**Calculated band gap, mean nearest-neighbour distance and formation energy of crystals that contain oxygen**

For 7 crystals that contain oxygen I computed the band gap, mean nearest-neighbour distance and formation energy with LDA in SIESTA. The table gives the results.

| crystal | structure | band gap (eV) | mean nearest-neighbour distance (Å) | formation energy (eV/atom) |
|---|---|---|---|---|
| SiGeO4 | I4_1md | 2.91 | 1.7832 | −2.60 |
| MgGeO3 | C2/m | 2.48 | 1.8688 | −2.46 |
| PbSeO3 | P2_1/m | 2.60 | 1.9117 | −1.08 |
| AlGa2Au3O6 | C2/m | 0.27 | 1.9623 | −1.76 |
| Li3BrO | Pm-3m | 4.44 | 2.1113 | −2.05 |
| Ba2TaAsO6 | P4/mmm | 0.00 | 2.1552 | −2.97 |
| GaCd4CuO6 | P2/m | 0.00 | 2.1710 | −1.34 |

I find no clear link between the mean nearest-neighbour distance and the formation energy in this set. The formation energy ranges from −2.97 eV/atom for Ba2TaAsO6 to −1.08 eV/atom for PbSeO3.